### Minimum direct gaps of crystals of space group P3m1

We calculated the minimum direct gaps of 14 crystals of space group P3m1 with LAK. The runs were done in VASP 6.6.1. The table shows the results. The structures come from an earlier relaxation with rev-vdW-DF2. The column for mean atomic mass follows directly from each formula.

```
crystal	minimum direct gap (eV)	mean atomic mass (u)
SrIBr	4.7	98.14
BaIBr	4.4	114.71
CdIBr	2.9	106.40
SnIBr	2.3	108.50
PtSO	1.6	81.05
PtSnSe2S2	1.4	89.31
Zr3Hf2Se3S7	1.4	72.80
SiPbP2	1.4	74.31
ZrSnSe2S2	1.4	72.00
PtSeO	1.2	96.68
ZrGeSn2Se4S4	0.7	70.45
GeSnSe2S2	0.7	68.90
TiSn2Se3S3	0.5	68.71
InBN2	0.3	38.41
```

The mean atomic mass and the minimum direct gap tend to rise together. A higher mean atomic mass mostly goes with a larger minimum direct gap. The tendency does not hold for PtSeO and Zr3Hf2Se3S7. The mean atomic mass of PtSeO is higher (96.68 u, against 72.80 u for Zr3Hf2Se3S7). Its minimum direct gap is smaller (1.2 eV, against 1.4 eV). The minimum direct gap ranges from 0.3 eV for InBN2 to 4.7 eV for SrIBr.